**Computed values of surface energy, mean nearest-neighbour distance and net spin moment per atom for films that contain platinum**

The table below lists the surface energy, mean nearest-neighbour distance and net spin moment per atom of 11 films that contain platinum, as calculated with PBEsol in Quantum ESPRESSO.

| crystal | crystal structure | film | surface energy (J/m²) | mean nearest-neighbour distance (Å) | net moment per atom (μB) |
|---|---|---|---|---|---|
| CoPt(110) | P4/mmm | 9.4 Å | 2.6 | 2.5701 | 1.184 |
| MnPt3(111) | Cu3Au type | 4.5 Å | 2.0 | 2.6927 | 1.148 |
| CrPtTe2(11-20) | P-3m1 | 8.4 Å | 0.5 | 2.6744 | 0.764 |
| Co5Pt(001) | P2/m | 12.2 Å | 2.7 | 2.4427 | 1.526 |
| Fe2CoPt(110) | Pmmm | 4.2 Å | 2.1 | 2.3875 | 2.056 |
| CoNi2Pt2(010) | Imm2 | 5.4 Å | 2.4 | 2.4493 | 0.824 |
| Mn2PdPt(110) | Pmmm | 8.9 Å | 1.6 | 2.6123 | 2.216 |
| CoCuPt(11-20) | P3m1 | 4.0 Å | 2.3 | 2.4162 | 0.783 |
| MnPtAs(110) | half-Heusler | 6.3 Å | 1.3 | 2.5238 | 1.335 |
| Fe2NiPt(110) | Pmmm | 8.5 Å | 2.2 | 2.4741 | 1.687 |
| CoNiPt(010) | Imm2 | 5.4 Å | 2.6 | 2.4792 | 1.029 |

At the upper end of the range of net spin moments per atom stands Mn2PdPt(110) with 2.216 μB, and at the lower end CrPtTe2(11-20) with 0.764 μB. The mean nearest-neighbour distance and the net spin moment per atom show no evident connection across these crystals. Co5Pt(001) and CoNi2Pt2(010) have nearly the same mean nearest-neighbour distance, 2.4427 Å and 2.4493 Å, yet their net spin moments per atom differ clearly, at 1.526 μB and 0.824 μB.